**Values of band gap, density and mean nearest-neighbour distance calculated for crystals of four elements**

The band gap, density and mean nearest-neighbour distance reported here for 13 crystals of four elements are calculated values. They were obtained with the unnamed plane-wave code, using r2SCAN+rVV10.

| crystal | band gap (eV) | density (g/cm³) | mean nearest-neighbour distance (Å) |
|---|---|---|---|
| Li2TaNbO6 (C2) | 4.15 | 5.43 | 1.980 |
| Zn4TeSe2S (I-42m) | 1.90 | 5.25 | 2.401 |
| GeSnI2Br2 (P2/m) | 1.81 | 4.82 | 2.925 |
| Y2ZnNiO6 (R-3) | 1.62 | 6.24 | 1.950 |
| Mg2PbSe2S (P-3m1) | 1.33 | 5.58 | 2.759 |
| ScPbPCl2 (P-6m2) | 1.13 | 3.37 | 2.751 |
| InB2PN2 (Amm2) | 0.86 | 3.91 | 1.609 |
| ZrHf2TiS8 (P2/m) | 0.78 | 4.79 | 2.498 |
| InGeSbS4 (R3m) | 0.27 | 4.55 | 2.585 |
| LiCoIrSi (P3m1) | 0.00 | 10.81 | 2.353 |
| AgAuSn6Bi2 (C2) | 0.00 | 9.07 | 2.899 |
| HfSi3Ge2C2 (P3m1) | 0.00 | 6.00 | 2.101 |
| ScNbSn2F6 (Amm2) | 0.00 | 5.16 | 2.193 |

For the crystals in the table, the density gives no clear indication of the band gap. The density of Zn4TeSe2S is 5.25 g/cm³, close to the 5.16 g/cm³ of ScNbSn2F6, whereas the band gap is 1.90 eV for Zn4TeSe2S and 0.00 eV for ScNbSn2F6.

It should be kept in mind that these calculations give no indication of whether all of the crystals can be prepared. Some of them exist only on paper.